### Defect formation energy and density of states near the Fermi level in a set of point defects in crystals that contain tungsten

This brief collects calculated values of defect formation energy and density of states near the Fermi level for 12 point defects in crystals that contain tungsten. All calculations were done with PBE in CP2K 2026.2.

| crystal | crystal structure | defect | defect formation energy (eV) | DOS within 0.4 eV of the Fermi level (states/eV per atom) |
|---|---|---|---|---|
| TiW2 | Cmmm | W vacancy (site 3 of 3), cell of 35 atoms | 3.294 | 0.975 |
| NbW2Mo2 | I4mm | W vacancy (14-fold site), cell of 24 atoms | 3.341 | 0.629 |
| WN | wurtzite | B interstitial, cell of 37 atoms | 0.150 | 0.564 |
| ZrWS2 | Pmm2 | Zr-on-W antisite, cell of 32 atoms | -3.448 | 0.511 |
| W2C | P-31m | W vacancy, cell of 26 atoms | 1.710 | 0.487 |
| CrWMo2N4 | P-3m1 | Mo-on-Cr antisite, cell of 32 atoms | 0.516 | 0.479 |
| TaW2N3 | P-6m2 | Ta-on-W antisite, cell of 24 atoms | -2.374 | 0.421 |
| NbW2CN2 | P3m1 | W vacancy (next to 3 C and 3 N), cell of 23 atoms | 2.701 | 0.313 |
| HfWN2 | P-6 | W-on-Hf antisite (6-fold site), cell of 36 atoms | 4.576 | 0.273 |
| TaWCN | Pmm2 | Ta vacancy, cell of 31 atoms | 5.628 | 0.207 |
| W2MoSi6 | Fmmm | W vacancy, cell of 26 atoms | 3.256 | 0.165 |
| W2Si3Ge | Amm2 | W vacancy (next to 2 Ge and 8 Si), cell of 35 atoms | 2.411 | 0.151 |

Knowing the defect formation energy of a crystal here says little about its density of states near the Fermi level.

Each defect is neutral, and its energy is computed for atoms exchanged with the pure elements.